# Computed elastic constant C11 and volume per atom for crystals of two elements

Using WC as implemented in SIESTA, we computed the elastic constant C11 and volume per atom of 10 crystals of two elements. The table below summarizes these values.

```
crystal   structure  C11 (GPa)  volume per atom (Å³)
ZrN         WC type      435.6                12.192
FeSi          P2_13      396.0                10.768
Ni3Ru    Cu3Au type      337.1                11.197
NbAs         I4_1md      274.9                17.463
Fe3Au    Cu3Au type      216.5                12.988
ZrAs       P6_3/mmc      190.5                20.082
Si3Sn         P-4m2      145.3                23.624
MgPd         P4/mmm      137.2                15.690
AlSb           Pa-3       92.9                26.888
InSb       wurtzite       71.8                35.194
```

- Of all the entries, ZrN reaches the highest elastic constant C11, 435.6 GPa, whereas InSb shows the lowest, 71.8 GPa.
- In general, the volume per atom is smaller where the elastic constant C11 is higher, although the trend is not strict.
- The trend does not hold for ZrAs and MgPd. Although the elastic constant C11 of ZrAs, 190.5 GPa, is higher than that of MgPd, 137.2 GPa, its volume per atom is larger, at 20.082 Å³ against 15.690 Å³.